The table lists the elastic constant C11 and mean nearest-neighbour distance of 11 crystals that contain cadmium, calculated with PBEsol in VASP.

```
crystal      structure  C11 (GPa)  mean nearest-neighbour distance (Å)
Mg3Zn2CdTe6       P3m1       60.6                                2.711
CdTe2             Pa-3       60.9                                2.838
Cd2TeS           I-42d       62.6                                2.607
Cd5Te4Se           R3m       68.1                                2.757
Mg2Cd3Se5        I-4m2       76.1                                2.597
Mg3Cd         P6_3/mmc       79.6                                3.073
Cd2TeS            R-3m       98.5                                2.808
Be4CdTe5         I-4m2      102.7                                2.477
KYCdN2           P-4m2      104.1                                2.446
Ga2Cd3O6           R3m      144.0                                2.067
Ta2Cd2O7         Fd-3m      274.3                                2.046
```

Crystals with a higher elastic constant C11 mostly have a smaller mean nearest-neighbour distance. An exception: Mg3Cd, with a higher elastic constant C11 than Mg3Zn2CdTe6 (79.6 GPa against 60.6 GPa), has a mean nearest-neighbour distance of 3.073 Å, which is larger than the 2.711 Å of Mg3Zn2CdTe6. The same deviation also occurs for Cd2TeS (R-3m) and Cd2TeS (I-42d). With 98.5 GPa, Cd2TeS (R-3m) has the higher elastic constant C11 of the two (Cd2TeS (I-42d): 62.6 GPa), yet its mean nearest-neighbour distance of 2.808 Å is larger than the 2.607 Å of Cd2TeS (I-42d). The highest elastic constant C11 belongs to Ta2Cd2O7 (274.3 GPa), the lowest elastic constant C11 to Mg3Zn2CdTe6 (60.6 GPa).